## Density, effective electron mass and effective hole mass of crystals that contain indium

The table gives density, effective electron mass and effective hole mass for 8 crystals that contain indium, calculated with r2SCAN in VASP.

| crystal | density (g/cm³) | electron mass (mₑ) | hole mass (mₑ) |
|---|---|---|---|
| ScAl2GaIn2N6 (Cm) | 5.19 | 0.24 | 2.04 |
| InPO4 (Cmmm) | 5.82 | 0.27 | 1.53 |
| In6FeOs (Pmn2_1) | 8.88 | 0.78 | 0.92 |
| AlIn5As5P (Pmm2) | 5.17 | 0.04 | 0.31 |
| Al4In2As5P (Pm) | 4.26 | 0.32 | 0.25 |
| AlInAs2 (Cm) | 4.75 | 0.09 | 0.21 |
| AlGaIn8As10 (Cm) | 5.38 | 0.02 | 0.06 |
| AlIn4Sb5 (I-4m2) | 5.35 | 0.02 | 0.06 |

In these data, effective hole mass does not follow density in any clear way. In6FeOs has the highest density in the table, 8.88 g/cm³. The lowest belongs to Al4In2As5P, with 4.26 g/cm³.